Crystals that contain titanium, calculated bulk modulus, longitudinal speed of sound and Young's modulus

For 19 crystals that contain titanium, bulk modulus, longitudinal speed of sound and Young's modulus were calculated with PET-OMat-S using UPET and are tabulated below. Mean atomic masses follow from the formulas, not from the calculations.

```
crystal,bulk modulus (GPa),longitudinal speed of sound (km/s),mean atomic mass (u),Young's modulus (GPa)
Ti2CoCuSn2 (P3m1),105,4.69,76,114
TiRuBi2O6 (R-3),134,4.86,66,152
HfTiRu3 (P4mm),179,4.87,106,172
HfTiCoSi2 (I-4m2),159,5.48,68,136
TiAlCoMo (Pmmm),163,5.94,57,154
TiMnCo2 (Heusler),148,5.99,55,217
NaTiNCl (R3m),68,6.01,30,95
TiVO4 (Pmc2_1),65,6.07,27,68
TiCoAs (half-Heusler),156,6.20,61,206
TiNbC (P3m1),167,6.31,51,157
ZrTi6PtSi8 (Pm),138,6.45,50,169
TiNbSi3Ge (C2),147,7.24,50,257
TiVSi4 (Amm2),142,7.72,35,209
Zr6TiN7 (R-3m),239,7.73,50,337
HfTi4N5 (Immm),262,8.00,44,379
Ti2N (P-31m),189,8.14,37,263
TiSi2 (Fddd),134,8.20,35,249
Ti5MoN6 (C2/m),269,8.74,35,361
Ti4CN3 (P4/mmm),264,9.74,31,428
```

At 269 GPa, the bulk modulus of Ti5MoN6 is the highest bulk modulus in the table. At 65 GPa, that of TiVO4 is the lowest bulk modulus. Young's modulus and bulk modulus tend to rise together. The trend does not hold for TiSi2 and TiAlCoMo. TiSi2 has the higher Young's modulus, 249 GPa against 154 GPa, but its bulk modulus is lower, 134 GPa against 163 GPa. Mean bulk modulus: 215 GPa for the 6 crystals that contain nitrogen, 141 GPa for the rest.